Calculated density of states near the Fermi level and lattice parameter c for crystals of the NiAs type

All values in the table come from PBE calculations in ABINIT, and they cover the density of states near the Fermi level and lattice parameter c of 13 crystals of the NiAs type.

| crystal | DOS within 0.2 eV of the Fermi level (states/eV per atom) | c (Å) |
|---|---|---|
| PtPb | 0.526 | 5.55 |
| NbC | 0.480 | 5.35 |
| PtSn | 0.393 | 5.51 |
| CoCu | 0.987 | 8.49 |
| PtBi | 0.484 | 5.57 |
| SiGe | 0.371 | 5.84 |
| AuHg | 0.240 | 5.50 |
| SiC | 0.120 | 4.75 |
| ZrN | 0.276 | 5.50 |
| AlCo | 0.823 | 7.74 |
| LiAu | 0.252 | 5.44 |
| CdAu | 0.266 | 5.51 |
| SiSn | 0.549 | 6.97 |

Where the lattice parameter c is larger, the density of states near the Fermi level tends to be higher too. Compare CdAu with NbC. The lattice parameter c of CdAu is larger (5.51 Å against 5.35 Å), and still its density of states near the Fermi level of 0.266 states/eV per atom is lower than that of NbC, which is 0.480 states/eV per atom. On average, the density of states near the Fermi level is 0.253 states/eV per atom for the 3 crystals that contain gold and 0.501 states/eV per atom for the others. In terms of density of states near the Fermi level, the range runs from 0.120 states/eV per atom for SiC up to 0.987 states/eV per atom for CoCu.